### Table of maximum shift of a host atom, defect formation energy, outward shift of the neighbours and density of states near the Fermi level for point defects in crystals that contain silicon

We calculated the maximum shift of a host atom, defect formation energy, outward shift of the neighbours and density of states near the Fermi level of 7 point defects in crystals that contain silicon with PBE. The calculations were run in VASP 6.6.1, and the results are collected in the table below.

```
crystal,crystal structure,defect,max. shift of a host atom (Å),defect formation energy (eV),mean outward shift of neighbours (Å),DOS within 0.4 eV of the Fermi level (states/eV per atom)
Ta3Si4Ge2,C2,"Ge-on-Ta antisite (10-fold site), cell of 27 atoms",0.170,3.989,0.0,0.33
ZrTi3Si8,C222,"Ti vacancy (site 1 of 2), cell of 23 atoms",0.144,3.970,0.0,0.44
WSi2,I4/mmm,"Si vacancy, cell of 26 atoms",0.135,2.467,0.0,0.34
CoNiSi4,R-3m,"Si-on-Ni antisite, cell of 24 atoms",0.096,3.008,0.1,0.28
LiYAlSi2,Imm2,"Li-on-Al antisite, cell of 35 atoms",0.053,0.021,0.0,0.44
TiMoSi2,Pmn2_1,"Mo-on-Ti antisite, cell of 32 atoms",0.048,0.969,0.0,0.60
NiPtSi,half-Heusler,"Ni-on-Si antisite, cell of 24 atoms",0.037,2.333,0.0,0.55
```

Of the crystals listed, the Mo-on-Ti antisite in TiMoSi2 has the highest density of states near the Fermi level, at 0.60 states/eV per atom, and the Si-on-Ni antisite in CoNiSi4 has the lowest density of states near the Fermi level, at 0.28 states/eV per atom. Broadly, the maximum shift of a host atom moves against the density of states near the Fermi level: a higher density of states near the Fermi level mostly goes with a smaller maximum shift of a host atom. Compare the Ti vacancy in ZrTi3Si8 with the Si-on-Ni antisite in CoNiSi4: the density of states near the Fermi level of the Ti vacancy in ZrTi3Si8 is higher (0.44 states/eV per atom against 0.28 states/eV per atom), while its maximum shift of a host atom is larger (0.144 Å against 0.096 Å). This runs against the tendency. Defect energies in this table are for neutral defects, with atoms exchanged with the pure elements.